This table collects 18 crystals of three elements. Their transverse speed of sound, shear modulus and Poisson's ratio were calculated with UPET at the PET-OMAD-S level.

| crystal | structure | transverse speed of sound (km/s) | shear modulus (GPa) | Poisson's ratio |
|---|---|---|---|---|
| B4AsP3 | Cm | 5.9 | 126.31 | 0.18 |
| Sr6GaP5 | P6_3/mcm | 2.6 | 22.74 | 0.24 |
| Ti3WSi4 | Pm | 4.0 | 102.93 | 0.24 |
| Al4Sb3As | P-43m | 2.7 | 30.57 | 0.26 |
| Ga3AlN4 | P3m1 | 4.4 | 104.34 | 0.26 |
| TaAlRu2 | P4/mmm | 3.3 | 125.88 | 0.27 |
| HfMoAs2 | Imm2 | 2.9 | 85.66 | 0.27 |
| Ga4Sb3P | Amm2 | 2.3 | 28.88 | 0.27 |
| RbNa3Br4 | Pm-3m | 1.8 | 9.80 | 0.28 |
| TaMoN2 | Pmma | 3.7 | 167.05 | 0.28 |
| Hf3MoN4 | P-6m2 | 3.2 | 130.32 | 0.29 |
| HfWO4 | P2_1 | 3.1 | 106.36 | 0.31 |
| HfPdSn | half-Heusler | 2.2 | 52.03 | 0.33 |
| CdPbAs2 | Aem2 | 1.6 | 16.70 | 0.33 |
| GaCu6Sn | Pmm2 | 2.2 | 45.85 | 0.34 |
| AgInTe2 | R-3m | 1.6 | 20.31 | 0.34 |
| W3MoN4 | P-6m2 | 2.8 | 115.49 | 0.35 |
| TiTaAg2 | P-6m2 | 1.9 | 39.62 | 0.37 |

On the whole, transverse speed of sound and shear modulus rise together here: a higher transverse speed of sound usually comes with a higher shear modulus. One exception is Ga3AlN4. Its transverse speed of sound is higher than that of Hf3MoN4 (4.4 km/s against 3.2 km/s), yet its shear modulus is lower (104.34 GPa against 130.32 GPa).